**Effective electron mass and band gap of crystals that contain cadmium**

We calculate the effective electron mass and band gap of 7 crystals that contain cadmium with r2SCAN, using VASP 6.6.1, and collect the results in the table below. We take the structures from an earlier relaxation with PBE. We take the mean atomic mass from the formula, not from the calculations.

| crystal | electron mass (mₑ) | mean atomic mass (u) | band gap (eV) |
|---|---|---|---|
| MgCdMo2O8 (P2) | 1.7 | 38.1 | 2.77 |
| CdPdO2 (Pmna) | 0.6 | 62.7 | 1.11 |
| Na2Li4CdCl8 (I4/mmm) | 0.5 | 31.3 | 4.84 |
| K3Cd2Cl7 (I4/mmm) | 0.5 | 49.2 | 3.12 |
| Cs2CdHgF6 (Fm-3m) | 0.4 | 69.3 | 2.34 |
| Cd7Se2S5 (R3m) | 0.1 | 78.9 | 1.00 |
| Cd6TeSe2S3 (P31m) | 0.1 | 88.0 | 0.95 |

As a rule, where the mean atomic mass is higher, the effective electron mass is smaller. The tendency does not hold for CdPdO2 and Na2Li4CdCl8. With 62.7 u against 31.3 u, CdPdO2 has the higher mean atomic mass, yet its effective electron mass (0.6 mₑ) is larger than that of Na2Li4CdCl8 (0.5 mₑ).